### Crystals of space group Cmmm that contain nitrogen: lattice parameter c and mean nearest-neighbour distance

This table holds lattice parameter c and mean nearest-neighbour distance for 15 crystals of space group Cmmm that contain nitrogen, all calculated in UPET at the PET-MAD-S 1.6 level.

| crystal | c (Å) | mean nearest-neighbour distance (Å) |
|---|---|---|
| YIn3N4 | 3.353 | 2.33 |
| Zr4CN3 | 3.266 | 2.30 |
| Zr3NbN4 | 3.226 | 2.28 |
| Hf4CN3 | 3.217 | 2.27 |
| Sc7InN8 | 3.188 | 2.23 |
| Sc3GaN4 | 3.132 | 2.19 |
| Hf3Nb2WN6 | 4.456 | 2.19 |
| ZrNb5N6 | 4.428 | 2.19 |
| Ti2NbMoN4 | 3.068 | 2.14 |
| YGa3N4 | 3.153 | 2.14 |
| YAl2GaN4 | 3.091 | 2.12 |
| Ti4CN3 | 3.012 | 2.12 |
| Ti2NbVN4 | 3.011 | 2.10 |
| Ti4CN | 3.061 | 2.09 |
| YAl3N4 | 3.043 | 2.08 |

YIn3N4 has the largest mean nearest-neighbour distance, 2.33 Å. YAl3N4 has the smallest, 2.08 Å. A larger lattice parameter c generally goes with a larger mean nearest-neighbour distance, though not in every case. The tendency does not hold for Hf3Nb2WN6 and Zr3NbN4. Despite a larger lattice parameter c (4.456 Å against 3.226 Å), Hf3Nb2WN6 has a smaller mean nearest-neighbour distance, 2.19 Å against 2.28 Å. Down the group, mean nearest-neighbour distance does not change in one direction: Ti4CN3 2.12 Å, Zr4CN3 2.30 Å, Hf4CN3 2.27 Å.